Band gaps for a set of crystals of space group Cm that contain nitrogen

I run GLLB-SC calculations in GPAW 26.7.0 for 21 crystals of space group Cm that contain nitrogen, and the table shows the resulting band gaps. These values use structures that I first relax with PBEsol. The column with the mean atomic mass needs no calculation beyond the formula.

| crystal | band gap (eV) | mean atomic mass (u) |
|---|---|---|
| Al3BN4 | 6.058 | 18.47 |
| SiGeN2O | 5.869 | 28.95 |
| AlGaB2N4 | 5.843 | 21.79 |
| GaAl3N4 | 5.438 | 25.84 |
| Al2GaN3 | 5.242 | 27.62 |
| GaAlN2 | 4.656 | 31.18 |
| Al7InN8 | 4.322 | 25.98 |
| Ti4SN4O | 3.413 | 29.56 |
| As2PN5 | 3.354 | 31.36 |
| ZrTiN2O | 2.647 | 36.62 |
| Y2ScAlGaN5 | 2.570 | 38.95 |
| YScGaN3 | 2.404 | 40.93 |
| InAlN2 | 2.368 | 42.45 |
| Ga5InN6 | 2.365 | 45.62 |
| ScGaIn2N4 | 2.054 | 50.04 |
| YSc2AlN4 | 1.877 | 32.73 |
| Zr2HfSi2GeN8 | 1.495 | 42.99 |
| AlGaIn2N4 | 1.442 | 47.80 |
| Ga2AsN | 0.983 | 57.09 |
| AlIn5N6 | 0.877 | 57.09 |
| HfSi2GePb2N8 | 0.546 | 59.55 |

The band gap and the mean atomic mass mostly run against each other. A larger band gap usually comes with a lower mean atomic mass. Compare YScGaN3 with YSc2AlN4. The band gap is 2.404 eV for YScGaN3 and 1.877 eV for YSc2AlN4. The mean atomic mass is 40.93 u and 32.73 u. So YScGaN3 has the larger band gap and yet the higher mean atomic mass. I find the same kind of exception when I compare SiGeN2O with GaAl3N4. With 5.869 eV against 5.438 eV, SiGeN2O has the larger band gap, and still its mean atomic mass is higher: 28.95 u, where GaAl3N4 gives 25.84 u. Al3BN4 has the largest band gap in the table, 6.058 eV, and HfSi2GePb2N8 the smallest, 0.546 eV.